Below you'll find basal-plane Drude plasma energy and minimum optical phonon frequency for 13 crystals of space group P-6m2. These are calculated values. I used the unnamed code with PBEsol.

```
crystal   basal-plane Drude plasma energy (eV)  min. optical phonon at Γ (cm⁻¹)
ZrNbN2                                    3.56                           167.40
W2P3                                      3.60                           112.02
ZrTaN2                                    3.67                           144.13
In2Ni3Ag                                  3.75                            54.36
ZrWGe2                                    4.48                           132.36
VRuGe                                     4.66                            79.61
TiTa2CN2                                  4.92                           108.72
VRuN2                                     4.95                          −165.70
TiCu2Mo                                   5.58                            77.43
InCuAu2                                   6.42                            45.22
InCuAg2                                   6.98                            50.73
Ag2AuPd                                   7.50                            44.66
PtRu5                                     7.81                            72.48
```

Crystals with a higher minimum optical phonon frequency mostly have a lower basal-plane Drude plasma energy. It's a tendency, not a rule. It doesn't hold for every pair. PtRu5 has a minimum optical phonon frequency of 72.48 cm⁻¹ and VRuN2 one of −165.70 cm⁻¹. Still, the basal-plane Drude plasma energy of PtRu5 (7.81 eV) is higher than that of VRuN2 (4.95 eV). Another case is TiTa2CN2 against In2Ni3Ag. With 108.72 cm⁻¹ against 54.36 cm⁻¹, TiTa2CN2 has the higher minimum optical phonon frequency. Even so, its basal-plane Drude plasma energy is higher: 4.92 eV for TiTa2CN2 and 3.75 eV for In2Ni3Ag. The highest basal-plane Drude plasma energy in the table belongs to PtRu5 (7.81 eV). The lowest belongs to ZrNbN2 (3.56 eV). About the phonon table: negative frequencies there are really imaginary frequencies. They show that this form of the structure is not stable.